For 10 crystals that contain oxygen, the table gives the formation energy and maximum atomic spin moment as obtained from PW91 calculations carried out with VASP 6.6.1. The mean atomic mass is simply obtained from the formula, whereas the other values come from the calculations.

| crystal | structure | mean atomic mass (u) | formation energy (eV/atom) | max. spin moment of an atom (μB) |
|---|---|---|---|---|
| VCr2O4 | spinel | 31 | -1.874 | 3.08 |
| Sr2LaRuO6 | R-3 | 51 | -2.467 | 1.98 |
| Ba2LaRuO6 | R-3 | 61 | -2.463 | 1.97 |
| Ba2NbRuO6 | Fm-3m | 56 | -2.541 | 0.74 |
| MnCr2O4 | spinel | 32 | -1.847 | 4.33 |
| ZnFeO2 | P4/mmm | 38 | -1.072 | 3.60 |
| ZrHfVO6 | P3m1 | 46 | -3.020 | 1.06 |
| CaCoO2 | P4/mmm | 33 | -1.957 | 1.49 |
| FePbO2 | P4/mmm | 74 | -0.615 | 3.44 |
| SrFeO2 | P4/mmm | 44 | -1.553 | 3.56 |

There is a general tendency in the table for the maximum atomic spin moment to be larger when the formation energy is higher. FePbO2 and MnCr2O4 go against this trend. FePbO2 has the higher formation energy of the two (-0.615 eV/atom against -1.847 eV/atom), yet its maximum atomic spin moment, 3.44 μB, is smaller than that of MnCr2O4, 4.33 μB. A further exception is found for CaCoO2 and Sr2LaRuO6. The formation energy of CaCoO2 is higher (-1.957 eV/atom against -2.467 eV/atom), yet its maximum atomic spin moment is smaller (1.49 μB against 1.98 μB). Of the crystals listed, MnCr2O4 has the largest maximum atomic spin moment, 4.33 μB, and Ba2NbRuO6 the smallest, 0.74 μB.